The electron affinity and minimum direct gap in this table rest on calculations with HSE06 in VASP and cover 9 films that contain oxygen. A separate method, PBE, supplies the relaxed crystal structures used here.

```
crystal         crystal structure                    film  electron affinity (eV)  minimum direct gap (eV)
TiO2(100)                P4_2/mnm                  11.6 Å                   5.130                    3.523
CdO(110)              zinc blende                   9.1 Å                   4.950                    1.611
SnSiO4(100)                   I-4                   8.0 Å                   4.941                    4.793
Si4SeO7(010)                    –  9 Å, Se at the surface                   4.589                    1.731
AlInCu2O4(010)               C2/m                   7.7 Å                   4.121                    1.288
HfTiO4(010)                P2_1/m                   3.6 Å                   3.463                    5.593
Mg2ZnCdO4(010)                 Cm                   5.1 Å                   3.415                    3.191
HfO2(001)                I4_1/amd                  10.6 Å                   1.831                    5.233
La2TeO2(101)               I4/mmm                   7.9 Å                   1.092                    2.092
```

Knowing the minimum direct gap of a crystal here says little about its electron affinity. The electron affinity ranges from 1.092 eV for La2TeO2(101) to 5.130 eV for TiO2(100).